**Calculated mean nearest-neighbour distance and density for crystals of space group C2/m that contain molybdenum**

We calculated the mean nearest-neighbour distance and density of 6 crystals of space group C2/m that contain molybdenum with WC. The calculations were run in SIESTA, and the results are collected in the table below. The mean atomic mass is not a result of the calculations. It follows directly from the chemical formula.

```
crystal	mean nearest-neighbour distance (Å)	mean atomic mass (u)	density (g/cm³)
Ti4Mo3N7	2.0860	41.24	7.084
TiMo	2.5906	71.91	7.529
Mo6C5	2.0817	57.80	8.580
Ag3Mo5	2.5945	100.42	10.408
W2Mo5	2.7222	121.06	12.892
W6Mo	2.7334	171.28	18.052
```

The mean atomic mass and the mean nearest-neighbour distance tend to go together here. Where the mean atomic mass is higher, the mean nearest-neighbour distance is mostly larger as well. One exception is Mo6C5. Its mean atomic mass is higher than that of Ti4Mo3N7 (57.80 u against 41.24 u), yet its mean nearest-neighbour distance is smaller (2.0817 Å against 2.0860 Å). Of the crystals listed, W6Mo has the largest mean nearest-neighbour distance, at 2.7334 Å, and Mo6C5 has the smallest mean nearest-neighbour distance, at 2.0817 Å.